## Substitution energy and maximum atomic spin moment in nickel-doped crystals

I calculated the substitution energy and maximum atomic spin moment of 6 nickel-doped crystals with LDA in VASP, and the table below lists the results.

| crystal | crystal structure | defect | substitution energy (eV) | max. spin moment of an atom (μB) |
|---|---|---|---|---|
| RbLiO | P6_3/mmc | Ni-doped, cell of 24 atoms | 2.791 | 0.81 |
| LiAgCl2 | I4_1/amd | Ni-doped, cell of 32 atoms | 1.141 | 0.81 |
| Fe7Co | Im-3m | Ni-doped, cell of 32 atoms | 0.218 | 2.17 |
| Co2Pd | CdI2 type | Ni-doped, cell of 27 atoms | −0.045 | 1.68 |
| Co3Pd | Pmm2 | Ni-doped, cell of 32 atoms | −0.302 | 1.66 |
| Sr2CuO4 | I4/mmm | Ni-doped, cell of 35 atoms | −1.028 | 0.18 |

The highest substitution energy here belongs to Ni-doped RbLiO, at 2.791 eV. At the other end is Ni-doped Sr2CuO4, with −1.028 eV. I see no clear relation between the maximum atomic spin moment and the substitution energy in this table. For the defect energies I assume neutral defects and atoms exchanged with the pure elements.